GPAW 26.7.0 was used with PBE to calculate the substitution energy and density of states near the Fermi level of 18 point defects in crystals that contain aluminium. The table gives the results.

| crystal | crystal structure | defect | substitution energy (eV) | DOS within 0.4 eV of the Fermi level (states/eV per atom) |
|---|---|---|---|---|
| Cr2Al | I4/mmm | Pb-doped, cell of 27 atoms | 2.534 | 0.8 |
| Zr10Al3Sb3 | P-62m | Zn-doped, cell of 32 atoms | 0.601 | 0.7 |
| TaAl3 | Cu3Au type | Cu-doped, cell of 32 atoms | -0.458 | 0.5 |
| Al6Co5Ru | P4/mmm | Mn-doped, cell of 24 atoms | 0.954 | 0.5 |
| AlNi | CsCl type | Mn-doped, cell of 32 atoms | 1.094 | 0.5 |
| AlMo3 | Pm-3n | Ge-doped, cell of 32 atoms | 0.232 | 0.5 |
| Al3Rh | P4/mmm | Ni-doped, cell of 32 atoms | 0.663 | 0.4 |
| Al2Pt | antifluorite | Si-doped, cell of 24 atoms | 0.459 | 0.4 |
| TiAl10Mo | R-3 | Ge-doped, cell of 48 atoms | 0.237 | 0.4 |
| Hf4AlInC2 | P-6m2 | Zn-doped, cell of 32 atoms | 0.711 | 0.3 |
| ZnAl4Pd | I422 | Ga-doped, cell of 24 atoms | 0.140 | 0.3 |
| Al3Ni2 | P-3m1 | Ga-doped, cell of 30 atoms | 0.311 | 0.3 |
| TiTaAl6 | P4/mmm | W-doped, +1% biaxial strain in the (001) plane, cell of 32 atoms | 0.859 | 0.3 |
| ZrAl3 | I4/mmm | Cd-doped, cell of 32 atoms | 0.787 | 0.3 |
| Al6Re | Cmcm | Zn-doped, cell of 28 atoms | 0.169 | 0.3 |
| TaAlB4 | Pmmm | Pb-doped, cell of 24 atoms | 5.550 | 0.2 |
| Al2AsP | P-3m1 | Be-doped, cell of 48 atoms | 1.195 | 0.2 |
| ZrHfAl4C5 | R3m | Ge-doped, cell of 33 atoms | 0.588 | 0.1 |

No clear trend links the substitution energy to the density of states near the Fermi level in these crystals. Split the table in two. The 3 crystals that contain tantalum average 1.984 eV in substitution energy. The others average 0.712 eV.

Each defect is neutral. Its energy assumes that atoms go to or come from the pure elements.